Crystals of space group P-43m and their density, volume per atom, formation energy and maximum zone-centre phonon frequency without LO shift

The table holds calculated density, volume per atom, formation energy and maximum zone-centre phonon frequency without LO shift. It covers 12 crystals of space group P-43m. The calculations used SevenNet-l3i5 in SevenNet.

| crystal | density (g/cm³) | volume per atom (Å³) | formation energy (eV/atom) | max. phonon at Γ, no LO shift (cm⁻¹) |
|---|---|---|---|---|
| Zr3SiC4 | 4.741 | 15.31 | -0.075 | 734.2 |
| Ti3SiC4 | 3.607 | 12.65 | -0.133 | 734.0 |
| Zr3HfO8 | 6.992 | 11.48 | -3.350 | 714.5 |
| AlCuF4 | 3.222 | 14.30 | -2.578 | 697.3 |
| SiSn3C4 | 6.098 | 14.71 | 0.571 | 660.0 |
| Ge7C | 5.145 | 21.00 | 0.277 | 504.4 |
| Na3NbS4 | 1.459 | 41.27 | -1.073 | 438.1 |
| Zr3HfS8 | 4.672 | 20.99 | -1.324 | 359.7 |
| SiGe7 | 4.783 | 23.28 | -0.001 | 330.5 |
| Na3CaLuSe4 | 3.609 | 30.67 | -1.250 | 243.8 |
| Cu3Ag2Se4 | 6.019 | 22.14 | 0.012 | 241.1 |
| Na3CaYSe4 | 3.013 | 31.47 | -1.280 | 240.9 |

The highest maximum zone-centre phonon frequency without LO shift belongs to Zr3SiC4, at 734.2 cm⁻¹. The lowest maximum zone-centre phonon frequency without LO shift belongs to Na3CaYSe4, at 240.9 cm⁻¹. There is a negative tendency. Where the volume per atom is larger, the maximum zone-centre phonon frequency without LO shift is mostly lower.

Not every pair fits. For Na3NbS4 the volume per atom is 41.27 Å³ and the maximum zone-centre phonon frequency without LO shift is 438.1 cm⁻¹. For Cu3Ag2Se4 they are 22.14 Å³ and 241.1 cm⁻¹. The maximum zone-centre phonon frequency without LO shift of Na3NbS4 is higher, although its volume per atom is larger. The mean maximum zone-centre phonon frequency without LO shift is 241.9 cm⁻¹ for the 3 crystals that contain selenium, and 574.7 cm⁻¹ for the rest.